## Table of ionisation energy, band gap and electron affinity for films with (11-20) faces

The table lists the ionisation energy, band gap and electron affinity of 16 films with (11-20) faces. All values were calculated with HSE06@PBE in GPAW. Structure relaxation was done with PBE prior to the calculations listed here.

```
crystal           crystal structure                    film  ionisation energy (eV)  band gap (eV)  electron affinity (eV)
CsRbO(11-20)                      –  8 Å, Rb at the surface                   2.948           1.64                    1.31
Cs2O(11-20)                       –  8 Å, Cs at the surface                   3.127           1.86                    1.26
SiPbC2(11-20)                P6_3mc                   6.8 Å                   4.022           0.94                    3.08
Y2Se2S(11-20)                 P-6m2                   8.8 Å                   4.628           1.84                    2.79
SnPbTeSe(11-20)                 R3m                   4.5 Å                   4.999           1.58                    3.42
KYS2(11-20)                    R-3m                  10.1 Å                   5.141           3.22                    1.92
NaSbSeS(11-20)                  R3m                   4.1 Å                   5.191           2.54                    2.65
Ca3Se2S(11-20)                P-6m2                  10.2 Å                   5.237           3.15                    2.09
Al2CS(11-20)                    R3m                  10.4 Å                   5.312           1.79                    3.52
GaInAsP(11-20)                 P3m1                   8.3 Å                   5.629           1.96                    3.66
LaLu2YO6(11-20)                   –   8 Å, Y at the surface                   5.723           4.18                    1.54
CdHgS2(11-20)                  P3m1                   6.3 Å                   6.594           2.47                    4.12
Zn3CdS4(11-20)                 P3m1                   9.8 Å                   6.887           3.19                    3.70
HfAl2CdO6(11-20)              P-3m1                   3.4 Å                   7.763           4.42                    3.34
Li2WGeO6(11-20)                 R-3                  10.1 Å                   7.915           3.94                    3.97
LiTaO3(11-20)                   R3c                   7.8 Å                   8.200           4.87                    3.33
```

The largest band gap belongs to LiTaO3(11-20) (4.87 eV). The smallest band gap belongs to SiPbC2(11-20) (0.94 eV). Crystals with a larger band gap mostly have a higher ionisation energy as well. There are exceptions. Compare KYS2(11-20) and GaInAsP(11-20). KYS2(11-20) has the larger band gap, 3.22 eV against 1.96 eV. But its ionisation energy is lower, 5.141 eV against 5.629 eV. Cs2O(11-20) and SnPbTeSe(11-20) also break the trend. Band gap: 1.86 eV for Cs2O(11-20), 1.58 eV for SnPbTeSe(11-20). Ionisation energy: 3.127 eV for Cs2O(11-20), 4.999 eV for SnPbTeSe(11-20). So Cs2O(11-20) has the larger band gap but the lower ionisation energy. The 6 crystals that contain oxygen have a mean band gap of 3.48 eV. The others have a mean of 2.27 eV.